**Computed volume per atom, transverse speed of sound and formation energy across crystals that contain molybdenum**

Calculations with SIESTA 5.4.2 at the vdW-DF-cx level have now been completed for 6 crystals that contain molybdenum, and the table gives their volume per atom, transverse speed of sound and formation energy.

```
crystal  structure  volume per atom (Å³)  transverse speed of sound (km/s)  formation energy (eV/atom)
Cd6Mo        Fm-3m                 21.02                               2.1                      0.1651
NbMo2         Fmmm                 16.12                               3.3                     −0.0751
Zn6Mo        Fm-3m                 15.41                               2.6                      0.0257
ReMo2         Fmmm                 15.25                               3.1                      0.0723
CoMo2         Fmmm                 13.63                               2.8                      0.0378
HfMoN2       P-6m2                 10.73                               3.4                     −1.2531
```

In general, the formation energy is lower where the transverse speed of sound is higher, with some exceptions. Against this trend, ReMo2 has a higher transverse speed of sound than Zn6Mo (3.1 km/s and 2.6 km/s), but its formation energy of 0.0723 eV/atom is higher than the 0.0257 eV/atom of Zn6Mo. At 3.4 km/s, the transverse speed of sound of HfMoN2 is the highest in the set, while Cd6Mo comes lowest with 2.1 km/s.